# Overview of volume per atom, band gap and elastic constant C12 for crystals of space group P3m1

The table below gives the volume per atom, band gap and elastic constant C12 of 12 crystals of space group P3m1, all calculated with PBEsol+D3(BJ) in SIESTA 5.4.2.

```
crystal   volume per atom (Å³)  band gap (eV)  C12 (GPa)
MgZnSe2                   24.2            1.8         45
AlInP2                    22.6            1.4         57
AlIn5P6                   24.3            1.1         54
InAlN2                    12.8            1.0        110
Ga2AsP                    21.1            1.0         52
Ga3As2P                   21.6            1.0         46
AlGa2As3                  22.5            1.0         47
AlInAs2                   25.1            0.7         50
Cd2HgTe3                  32.7            0.4         41
MgSnN2                    14.1            0.0         97
Al3P2N                    16.6            0.0         65
Al2PN                     14.8            0.0         82
```

Broadly, the higher the elastic constant C12, the smaller the volume per atom, though the rule is not strict. There are exceptions, such as AlIn5P6 compared with Ga3As2P. The elastic constant C12 is higher for AlIn5P6, at 54 GPa rather than 46 GPa, and yet the volume per atom is larger, at 24.3 Å³ rather than 21.6 Å³.

Bear in mind that PBEsol+D3(BJ) generally gives band gaps smaller than those measured.